The values of defect formation energy, maximum shift of a host atom and outward shift of the neighbours shown here for 8 point defects in crystals that contain silicon were obtained from calculations with PET-OMat-S, run in UPET.

| crystal | crystal structure | defect | defect formation energy (eV) | max. shift of a host atom (Å) | mean outward shift of neighbours (Å) |
|---|---|---|---|---|---|
| Si2GeC3 | P3m1 | Ge vacancy, cell of 23 atoms | 6.048 | 0.2 | 0.14 |
| TiVSi2Ge2 | F222 | Ge-on-Ti antisite, cell of 36 atoms | 4.629 | 0.1 | 0.08 |
| Si2GeC | P3m1 | Si vacancy (next to 3 C), cell of 31 atoms | -0.838 | 2.0 | 0.06 |
| Nb2VSi6 | C222 | Nb-on-V antisite, cell of 36 atoms | -0.278 | 0.1 | 0.04 |
| WMoSi4 | Cmmm | Mo-on-W antisite, cell of 36 atoms | -0.455 | 0.0 | 0.00 |
| Ti4Si3Ge | Fmmm | Si vacancy (next to 4 Si and 8 Ti), cell of 31 atoms | 2.042 | 0.0 | -0.01 |
| LaFeSi | P4/nmm | Si vacancy, cell of 23 atoms | 3.706 | 0.1 | -0.01 |
| Li4SiGeS6 | Cm | S vacancy (site 3 of 4), cell of 35 atoms | 2.542 | 0.6 | -0.07 |

The highest defect formation energy in the table belongs to the Ge vacancy in Si2GeC3 (6.048 eV), the lowest to the Si vacancy in Si2GeC (-0.838 eV). No clear connection between defect formation energy and outward shift of the neighbours can be seen among these crystals. The energies listed are those of neutral defects, where atoms are exchanged with the pure elements.